Here I collect 7 crystals of two elements together with their density and volume per atom. All values come from my own PET-MAD-S 1.6 calculations in UPET.

```
crystal,structure,density (g/cm³),volume per atom (Å³)
Y2S3,P-3m1,3.86,23.58
TeSe,Cmcm,6.29,27.26
Ge2Sn3,R-3m,5.49,30.35
FeTe2,Pnnm,8.13,21.18
Ru7B3,P6_3mc,10.83,11.34
Sr4Bi3,I-43d,6.21,37.31
Cu3Ge,Cu3Au type,8.82,12.39
```

If I compare two crystals from the table, the one with the larger volume per atom more often than not has the lower density. Not every pair fits. For Sr4Bi3 and Y2S3 the volume per atom is 37.31 Å³ and 23.58 Å³, the density 6.21 g/cm³ and 3.86 g/cm³, so Sr4Bi3 has the higher density in spite of its larger volume per atom. For Sr4Bi3 the volume per atom is larger than for Y2S3, yet the density is higher. I attribute this to the heavier atoms of Sr4Bi3: 139.63 u on average, compared with 54.80 u. Of the crystals in the table, Ru7B3 has the highest density (10.83 g/cm³) and Y2S3 the lowest (3.86 g/cm³).